# Distance to the site's neighbours, change in volume per atom and density of states near the Fermi level of point defects in crystals that contain niobium

The table below holds calculated values of distance to the site's neighbours, change in volume per atom and density of states near the Fermi level for 7 point defects in crystals that contain niobium. All of them come from HSE06 runs in the unnamed plane-wave code.

```
crystal,crystal structure,defect,mean distance to neighbours (Å),change in volume (%),DOS within 0.4 eV of the Fermi level (states/eV per atom)
Nb,bcc,"Sb-doped, cell of 54 atoms",2.91,0.00,1.1
Ta2NbW5,P2/m,25% Hf,2.81,1.06,0.6
Nb3Te,Pm-3n,"Se-doped, cell of 32 atoms",2.89,-0.81,0.4
Nb2C,CdI2 type,"Si-doped, cell of 27 atoms",2.36,3.12,0.3
Ta2Nb4C3,Cm,"W-doped, cell of 27 atoms",2.14,-0.84,0.2
NbN,NiAs type,12.5% F,2.31,2.80,0.2
TaNb3Al12,P2/m,"Ni-doped, cell of 32 atoms",2.79,-0.21,0.2
```

Crystals with a larger distance to the site's neighbours mostly have a higher density of states near the Fermi level as well. Se-doped Nb3Te breaks the pattern relative to Ta2NbW5 with 25% Hf. Its distance to the site's neighbours is larger (2.89 Å against 2.81 Å), and still its density of states near the Fermi level is lower (0.4 states/eV per atom against 0.6 states/eV per atom). Nearly equal distances to the site's neighbours, 2.91 Å for Sb-doped Nb and 2.89 Å for Se-doped Nb3Te, come with densities of states near the Fermi level that differ clearly, 1.1 states/eV per atom and 0.4 states/eV per atom.